This data set lists the outward shift of the neighbours and defect formation energy of 9 point defects in crystals that contain oxygen, all calculated with PBEsol in CP2K.

| crystal | crystal structure | defect | mean outward shift of neighbours (Å) | defect formation energy (eV) |
|---|---|---|---|---|
| InCu7O4 | C2/m | Cu vacancy (site 4 of 4), cell of 23 atoms | -0.08 | 0.31 |
| SnPbO3 | cubic perovskite | Pb vacancy, cell of 39 atoms | 0.17 | 4.21 |
| GeO2 | Pa-3 | O vacancy, cell of 23 atoms | 0.00 | 3.97 |
| RuO2 | P4_2/mnm | O vacancy, cell of 23 atoms | -0.02 | 3.87 |
| InAgPt3O8 | R3m | O vacancy (site 2 of 4), cell of 25 atoms | -0.06 | 2.63 |
| IrO2 | P4_2/mnm | Ir vacancy, cell of 23 atoms | 0.10 | 0.05 |
| TiNbO4 | Pmma | Ti vacancy, cell of 23 atoms | 0.19 | 3.50 |
| Sc2GaInO6 | P-3m1 | Ga-on-Sc antisite, cell of 30 atoms | -0.08 | 3.87 |
| SrSiO3 | cubic perovskite | Sr vacancy, cell of 39 atoms | 0.02 | 8.51 |

The defect formation energy ranges from 0.05 eV for the Ir vacancy in IrO2 up to 8.51 eV for the Sr vacancy in SrSiO3. The outward shifts of the neighbours do not follow the defect formation energies in any clear way across this set.

All defects are neutral, and their energies refer to atoms exchanged with the pure elements.